Table of Grüneisen parameter and lattice parameter c for crystals of space group I-4 that contain selenium

The Grüneisen parameter and lattice parameter c below were calculated for 6 crystals of space group I-4 that contain selenium with PET-OMAD-S, using UPET 0.3.1.

```
crystal     Grüneisen parameter at 300 K  c (Å)
Ga2HgSe4                            0.67  10.82
ZnAlGaSe4                           0.78  10.87
GaInCu2Se4                          0.78  11.34
ZnGaInSe4                           1.18  11.35
ZnAlInSe4                           0.75  11.38
ZnIn2Se4                            0.45  11.47
```

ZnGaInSe4 has the largest Grüneisen parameter in the table, 1.18, and ZnIn2Se4 the smallest Grüneisen parameter, 0.45. There is no clear link between lattice parameter c and Grüneisen parameter here. Compare GaInCu2Se4 and ZnGaInSe4: nearly equal lattice parameter c (11.34 Å, 11.35 Å), clearly different Grüneisen parameter (0.78, 1.18).